The table lists the elastic constant C13 and mean nearest-neighbour distance of 8 crystals that contain indium, all calculated with r2SCAN in VASP 6.6.1.

| crystal | structure | C13 (GPa) | mean nearest-neighbour distance (Å) |
|---|---|---|---|
| Sc5InN6 | P4/mmm | 111.78 | 2.244 |
| In4GeSb2Te | I-42m | 33.33 | 2.718 |
| GaInP2 | P-4m2 | 58.02 | 2.425 |
| In4AsP3 | I-42m | 51.17 | 2.567 |
| Ga2InP3 | I-4m2 | 58.67 | 2.402 |
| AlGaIn2Sb4 | P-4m2 | 35.79 | 2.722 |
| In3SbAs2 | P3m1 | 28.61 | 2.674 |
| Al2GaInN4 | P-4m2 | 149.41 | 1.940 |

In general, a higher elastic constant C13 goes with a smaller mean nearest-neighbour distance in this table. The tendency does not hold for AlGaIn2Sb4 and In3SbAs2. Of the two, AlGaIn2Sb4 has the higher elastic constant C13 (35.79 GPa against 28.61 GPa), while its mean nearest-neighbour distance is larger: 2.722 Å against 2.674 Å.